Below are calculated minimum direct gaps for 13 crystals of three elements. The method throughout is LDA, and the code is GPAW. No calculation is needed for the mean atomic mass: it follows from the chemical formula.

<table>
<tr><th>crystal</th><th>structure</th><th>mean atomic mass (u)</th><th>minimum direct gap (eV)</th></tr>
<tr><td>SrLiSb</td><td>Pnma</td><td>72.1</td><td>0.564</td></tr>
<tr><td>Ag3SbS3</td><td>R3c</td><td>77.4</td><td>0.659</td></tr>
<tr><td>Al2BiSb</td><td>P-4m2</td><td>96.2</td><td>0.673</td></tr>
<tr><td>TaCu3Se4</td><td>P-43m</td><td>85.9</td><td>0.800</td></tr>
<tr><td>LiZnSb</td><td>half-Heusler</td><td>64.7</td><td>0.867</td></tr>
<tr><td>NaPbI3</td><td>cubic perovskite</td><td>122.2</td><td>0.904</td></tr>
<tr><td>MoSeS</td><td>P-6m2</td><td>69.0</td><td>0.956</td></tr>
<tr><td>K3Cu3P2</td><td>R-3m</td><td>46.2</td><td>1.186</td></tr>
<tr><td>Mg5CdO6</td><td>Cm</td><td>27.5</td><td>1.949</td></tr>
<tr><td>Zr2SiN4</td><td>Pm</td><td>38.1</td><td>2.061</td></tr>
<tr><td>Mg2SnO4</td><td>spinel</td><td>33.0</td><td>2.199</td></tr>
<tr><td>RbLaO2</td><td>R-3m</td><td>64.1</td><td>3.196</td></tr>
<tr><td>CaSnO3</td><td>cubic perovskite</td><td>41.4</td><td>3.251</td></tr>
</table>

On the whole, the minimum direct gap goes down as the mean atomic mass goes up. Expect some exceptions. For NaPbI3 and SrLiSb the rule breaks down. The mean atomic mass is 122.2 u for NaPbI3 and 72.1 u for SrLiSb, while the minimum direct gap is 0.904 eV for NaPbI3 and 0.564 eV for SrLiSb, so the minimum direct gap of NaPbI3 is larger. We see the same kind of break with RbLaO2 and Mg5CdO6 too. For mean atomic mass, RbLaO2 has 64.1 u and Mg5CdO6 has 27.5 u, so the mean atomic mass of RbLaO2 is higher. For minimum direct gap, however, RbLaO2 has 3.196 eV and Mg5CdO6 has 1.949 eV, which means the minimum direct gap of RbLaO2 is larger. The mean minimum direct gap is 2.649 eV among the 4 crystals that contain oxygen and 0.963 eV among the rest. LiZnSb and RbLaO2 have nearly the same mean atomic mass, 64.7 u and 64.1 u, but clearly different values of the minimum direct gap, 0.867 eV and 3.196 eV. The largest minimum direct gap belongs to CaSnO3, with 3.251 eV, and the smallest minimum direct gap to SrLiSb, with 0.564 eV.